# Computed band gap and density of crystals that contain sulfur

Each row is one of 18 crystals that contain sulfur. The columns hold the band gap and density. We calculated them in VASP 6.6.1 with PBEsol+D3(BJ).

| crystal | band gap (eV) | density (g/cm³) |
|---|---|---|
| NaHS (P2_1/m) | 3.347 | 2.00 |
| NaHS (R3m) | 3.253 | 2.00 |
| NaHS (Pbcm) | 3.190 | 2.01 |
| ZnBeS2 (P-4m2) | 2.868 | 3.56 |
| MgS (rock salt) | 2.809 | 2.80 |
| ZnS (wurtzite) | 2.276 | 4.32 |
| Mg2ZnCdSeS3 (Cm) | 2.076 | 3.73 |
| ZnCd3S4 (P-43m) | 1.274 | 4.87 |
| CdS (zinc blende) | 1.063 | 4.96 |
| SnS2 (CdI2 type) | 0.989 | 4.78 |
| Cd4Se3S (P-43m) | 0.638 | 5.63 |
| Cd4Te3S (P-43m) | 0.598 | 5.87 |
| In2SeS (R3m) | 0.487 | 5.43 |
| Cd4TeSe2S (P-42m) | 0.486 | 5.72 |
| Zn2In2S5 (R3m) | 0.307 | 4.59 |
| LaS (rock salt) | 0.000 | 6.01 |
| LuS (rock salt) | 0.000 | 9.48 |
| ZnCu2SnSe3S (Cm) | 0.000 | 5.69 |

Crystals with a higher density tend to have a smaller band gap. Compare Cd4Se3S with Zn2In2S5. The density is 5.63 g/cm³ for Cd4Se3S and 4.59 g/cm³ for Zn2In2S5. By the tendency, you would expect the opposite of what we find: the band gap of Cd4Se3S is larger, 0.638 eV against 0.307 eV. The 3 crystals that contain sodium have a mean density of 2.00 g/cm³. For the others the mean is 5.16 g/cm³.